### Table of band gap, electron affinity and ionisation energy for films that contain indium

Values of band gap, electron affinity and ionisation energy for 11 films that contain indium. They were calculated in Quantum ESPRESSO 7.5 with LDA.

| crystal | crystal structure | film | band gap (eV) | electron affinity (eV) | ionisation energy (eV) |
|---|---|---|---|---|---|
| GaInAsN(11-20) | P3m1 | 3.5 Å | 1.22 | 4.114 | 5.33 |
| AlInSbAs(11-20) | P3m1 | 8.5 Å | 0.98 | 4.162 | 5.14 |
| Al2Ga2InAs5(11-20) | R3m | 4.0 Å | 1.61 | 3.927 | 5.54 |
| In3AsP2(100) | Imm2 | 4.2 Å | 1.55 | 3.882 | 5.43 |
| AlGaInN3(001) | P2_1 | 4.9 Å | 1.29 | 4.780 | 6.07 |
| GaInAsP(11-20) | R3m | 6.1 Å | 0.28 | 5.021 | 5.30 |
| AlIn2As2P(010) | Cm | 6.2 Å | 0.38 | 4.980 | 5.36 |
| InSb(110) | – | 9 Å, Sb at the surface | 0.68 | 4.066 | 4.75 |
| InAlN2(11-20) | P3m1 | 8.2 Å | 1.04 | 4.543 | 5.58 |
| In3As2P(010) | Imm2 | 6.3 Å | 0.39 | 4.816 | 5.21 |
| InBP2(11-20) | R3m | 7.2 Å | 0.51 | 4.700 | 5.21 |

A larger electron affinity mostly goes with a smaller band gap in this table. AlGaInN3(001) goes against this: its electron affinity is larger than that of InSb(110) (4.780 eV against 4.066 eV), yet its band gap is larger (1.29 eV against 0.68 eV). The mean band gap is 0.62 eV over the 5 crystals that contain phosphorus. Over the others it is 1.14 eV.